For 9 crystals of space group P6_3/mmc, we calculated minimum optical phonon frequency and maximum zone-centre phonon frequency without LO shift with rev-vdW-DF2 in CP2K. The results are in the table. Mean atomic masses come from the formulas, not from the calculations.

| crystal | min. optical phonon at Γ (cm⁻¹) | max. phonon at Γ, no LO shift (cm⁻¹) | mean atomic mass (u) |
|---|---|---|---|
| AlN | 74.37 | 857 | 20.49 |
| VC | 326.08 | 723 | 31.48 |
| GaN | -151.59 | 717 | 41.87 |
| TaC | 172.01 | 702 | 96.48 |
| NbC | 233.34 | 660 | 52.46 |
| GaC | -144.92 | 583 | 40.87 |
| KLiTe | 53.68 | 341 | 57.88 |
| TaSe2 | 17.26 | 259 | 112.96 |
| TiSn | 47.22 | 257 | 83.29 |

The highest maximum zone-centre phonon frequency without LO shift is found for AlN (857 cm⁻¹), the lowest maximum zone-centre phonon frequency without LO shift for TiSn (257 cm⁻¹). Crystals with a higher maximum zone-centre phonon frequency without LO shift mostly have a lower mean atomic mass. The trend fails for TaC and GaC. TaC has the higher maximum zone-centre phonon frequency without LO shift of the two, 702 cm⁻¹ against 583 cm⁻¹. Still, its mean atomic mass is higher, at 96.48 u against 40.87 u. The maximum zone-centre phonon frequency without LO shift follows no single direction down the group. The values are VC 723 cm⁻¹, NbC 660 cm⁻¹, TaC 702 cm⁻¹. Negative values in this table mark imaginary phonon frequencies. Where one appears, the structure is not stable in this form.